For 9 point defects in crystals that contain gallium, we calculated the change in volume per atom and distance to the site's neighbours using PET-MAD-S 1.6+D3(BJ) as implemented in UPET, and the results are collected here.

\begin{tabular}{lrrrr}
\hline
crystal & crystal structure & defect & change in volume (\%) & mean distance to neighbours (Å) \\
\hline
Ga3AlAs4 & P-4m2 & 16.7\% Sn, +1\% biaxial strain in the (001) plane & 2.4 & 2.600 \\
Sc2Ga3InN6 & Pm & Sn-doped, cell of 24 atoms & 2.4 & 2.191 \\
Y3Al2GaIn2N8 & Cm & Ti-doped, cell of 32 atoms & -2.9 & 2.164 \\
Ga7InAs8 & Cm & Si-doped, cell of 32 atoms & -0.3 & 2.404 \\
Ga2SeS & P3m1 & Br-doped, cell of 32 atoms & 1.1 & 2.615 \\
GaSb & wurtzite & 5.56\% Te & 0.6 & 2.749 \\
GaInSb2 & C2 & 8.33\% Se & -0.7 & 2.697 \\
GaCuSe2 & I-42d & Cd-doped, cell of 40 atoms & 1.8 & 2.612 \\
GaInSe2 & Pm & Zn-doped, cell of 32 atoms & -0.2 & 2.503 \\
\hline
\end{tabular}

The distance to the site's neighbours does not follow the change in volume per atom in any obvious way here. The 5 crystals that contain indium have a mean distance to the site's neighbours of 2.392 Å, compared with 2.644 Å for the rest. In this set, the distance to the site's neighbours spans 2.164 Å (Ti-doped Y3Al2GaIn2N8) to 2.749 Å (GaSb with 5.56% Te).